The table lists minimum direct gap and density for 9 crystals that contain lutetium, calculated with r2SCAN in VASP. The mean atomic mass is not a calculated result. It follows directly from the chemical formula. Whether each of these crystals can actually be made is not determined by such calculations. Some are known only on paper.

```
crystal                   minimum direct gap (eV)  mean atomic mass (u)  density (g/cm³)
LuF3 (ReO3 type)                            8.466                  58.0              5.2
Lu2BeP2S (P-6m2)                            1.745                  75.5              5.3
LuMg2TaO6 (P4/mmm)                          0.477                  50.1              6.2
LaLuSe3 (Pnma)                              2.240                 110.2              6.6
LuYO3 (cubic perovskite)                    1.200                  62.4              7.1
LuAsO3 (R-3c)                               0.297                  59.6              7.1
LaLuAl2O6 (Fm-3m)                           3.789                  46.4              7.5
Lu2O3 (R-3c)                                4.582                  79.6              9.6
LuTaO4 (P2/c)                               4.897                  70.0              9.7
```

Minimum direct gap and density do not follow each other in any evident way here. The largest minimum direct gap in the table belongs to LuF3 (8.466 eV), the smallest to LuAsO3 (0.297 eV).